We calculate the ionisation energy, electron affinity and band gap of 7 films with (0001) faces with MS2, using GPAW, and collect the results in the table below. All crystal structures are relaxed beforehand with PBE.

```
crystal         crystal structure                               film  ionisation energy (eV)  electron affinity (eV)  band gap (eV)
Ge4F(0001)                      –   13 Å, H-capped, F at the surface                    7.13                    6.78          0.347
Ge4Cl(0001)                     –  13 Å, H-capped, Cl at the surface                    6.13                    5.75          0.376
Ge4Br(0001)                     –  13 Å, H-capped, Br at the surface                    5.67                    5.31          0.355
GeO2(0001)                 P3_221                              9.6 Å                    8.48                    4.64          3.843
Ge4H(0001)                      –   13 Å, H-capped, H at the surface                    4.59                    4.14          0.450
Mg3Zn2O5(0001)                  –            11 Å, Zn at the surface                    5.92                    3.80          2.115
MgO(0001)                       –            11 Å, Mg at the surface                    5.65                    2.06          3.589
```

In most cases, the crystal with the larger electron affinity has the smaller band gap. The tendency does not hold for GeO2(0001) and Mg3Zn2O5(0001). With an electron affinity of 4.64 eV, GeO2(0001) exceeds Mg3Zn2O5(0001) (3.80 eV) in this respect, but its band gap of 3.843 eV is larger than that of Mg3Zn2O5(0001), which is 2.115 eV. Of all crystals listed, GeO2(0001) shows the largest band gap, at 3.843 eV, while Ge4F(0001) shows the smallest, at 0.347 eV. The mean band gap is 3.182 eV among the 3 crystals that contain oxygen and 0.382 eV among the others.